Density of states near the Fermi level and Fermi velocity for crystals of space group R-3m

Here we look at 7 crystals of space group R-3m. Their density of states near the Fermi level and Fermi velocity were calculated with PBE, using FLEUR, and are collected in the table. Before these calculations, the structures were relaxed with a different method, r2SCAN. Keep in mind that the mean atomic mass needs no calculation of this kind, since the formula alone fixes it.

| crystal | mean atomic mass (u) | DOS within 0.2 eV of the Fermi level (states/eV per atom) | mean Fermi velocity (×10⁵ m/s) |
|---|---|---|---|
| AlCu | 45.26 | 0.33 | 9.17 |
| HfAlC2 | 57.37 | 0.53 | 4.59 |
| Zn2AsBr | 71.40 | 0.19 | 7.20 |
| HfVSi2 | 71.40 | 0.84 | 2.70 |
| HfNbSi2 | 81.89 | 0.57 | 4.01 |
| Ba2N | 96.22 | 0.62 | 2.80 |
| HfTaSi2 | 103.90 | 0.55 | 4.63 |

On the whole, the density of states near the Fermi level decreases as the Fermi velocity increases. Not every pair follows this. Although AlCu has a higher Fermi velocity than Zn2AsBr (9.17 ×10⁵ m/s against 7.20 ×10⁵ m/s), its density of states near the Fermi level is higher (0.33 states/eV per atom against 0.19 states/eV per atom). Looking down the Fermi velocity column, the largest value belongs to AlCu (9.17 ×10⁵ m/s) and the smallest to HfVSi2 (2.70 ×10⁵ m/s).